### Crystals of two elements, calculated transverse speed of sound, Poisson's ratio and longitudinal speed of sound

Below are 9 crystals of two elements with their transverse speed of sound, Poisson's ratio and longitudinal speed of sound. Each value was computed in CP2K at the LDA level.

| crystal | transverse speed of sound (km/s) | Poisson's ratio | longitudinal speed of sound (km/s) |
|---|---|---|---|
| FeCo (WC type) | 4.10 | 0.2839 | 7.472 |
| GeTe (rock salt) | 2.74 | 0.1712 | 4.348 |
| Cu3N (ReO3 type) | 2.60 | 0.3624 | 5.588 |
| MnTe (rock salt) | 2.33 | 0.2270 | 3.921 |
| ZrSe2 (P2_1/c) | 2.21 | 0.2639 | 3.909 |
| InAs (zinc blende) | 2.20 | 0.2988 | 4.111 |
| InNi (CsCl type) | 2.15 | 0.3662 | 4.671 |
| AlAg (P-3m1) | 1.96 | 0.3844 | 4.517 |
| HgSe (wurtzite) | 1.33 | 0.3815 | 3.036 |

Of all entries, AlAg shows the highest Poisson's ratio, 0.3844. At the other end is GeTe, with 0.1712. A higher Poisson's ratio usually goes with a lower transverse speed of sound in this table. Compare FeCo and MnTe. FeCo has the higher Poisson's ratio, 0.2839 against 0.2270. Its transverse speed of sound, 4.10 km/s, is still higher than the 2.33 km/s of MnTe. Likewise, Cu3N does not follow the tendency when set against ZrSe2. Its Poisson's ratio is 0.3624, while ZrSe2 has 0.2639. So Cu3N has the higher Poisson's ratio. Its transverse speed of sound of 2.60 km/s is still higher than the 2.21 km/s of ZrSe2.